## Young's modulus and longitudinal speed of sound for crystals of four elements

Calculated values of Young's modulus and longitudinal speed of sound follow for 18 crystals of four elements. Method: PBE+D3. Program: CP2K 2026.2.

<table>
<tr><th>crystal</th><th>Young's modulus (GPa)</th><th>longitudinal speed of sound (km/s)</th></tr>
<tr><td>Cs3RbBr2Cl2 (I4/mmm)</td><td>13.95</td><td>2.382</td></tr>
<tr><td>CsRb3Br2Cl2 (I4/mmm)</td><td>15.77</td><td>2.584</td></tr>
<tr><td>Sr2Zn4InTl (R-3m)</td><td>37.86</td><td>2.844</td></tr>
<tr><td>In2Ag4SnSb (Pmm2)</td><td>29.64</td><td>3.041</td></tr>
<tr><td>Li4PbSe2I2 (P4/mmm)</td><td>29.57</td><td>3.054</td></tr>
<tr><td>Cs2AgSbBr6 (Fm-3m)</td><td>30.18</td><td>3.061</td></tr>
<tr><td>Cd3Bi2S2Cl8 (C2/m)</td><td>29.72</td><td>3.099</td></tr>
<tr><td>SrLi4Se2I2 (P4/mmm)</td><td>29.73</td><td>3.377</td></tr>
<tr><td>Cd2Hg2SeS3 (P3m1)</td><td>37.87</td><td>3.400</td></tr>
<tr><td>AlIn3SbAs3 (P3m1)</td><td>62.68</td><td>4.040</td></tr>
<tr><td>AlTlAsP (P3m1)</td><td>74.15</td><td>4.188</td></tr>
<tr><td>Li4ZnCdCl8 (F-43m)</td><td>31.71</td><td>4.204</td></tr>
<tr><td>LiGaSeS (Cm)</td><td>46.69</td><td>4.248</td></tr>
<tr><td>NaLaPI (P4/mmm)</td><td>68.84</td><td>4.305</td></tr>
<tr><td>Al3InSb2As2 (Pmm2)</td><td>79.02</td><td>4.706</td></tr>
<tr><td>AlInAsP (P3m1)</td><td>85.88</td><td>5.121</td></tr>
<tr><td>AlGaIn2S6 (R3)</td><td>70.58</td><td>5.168</td></tr>
<tr><td>Al4Sb2AsP (Pm)</td><td>91.87</td><td>5.471</td></tr>
</table>

Of the crystals listed, Al4Sb2AsP has the highest longitudinal speed of sound (5.471 km/s). The lowest belongs to Cs3RbBr2Cl2 (2.382 km/s). Crystals with a higher Young's modulus mostly have a higher longitudinal speed of sound as well. Not every pair follows the tendency. Sr2Zn4InTl has a higher Young's modulus than Cd3Bi2S2Cl8 (37.86 GPa and 29.72 GPa), but its longitudinal speed of sound is lower (2.844 km/s and 3.099 km/s). The 6 crystals that contain aluminium have a mean longitudinal speed of sound of 4.782 km/s. The others average 3.300 km/s.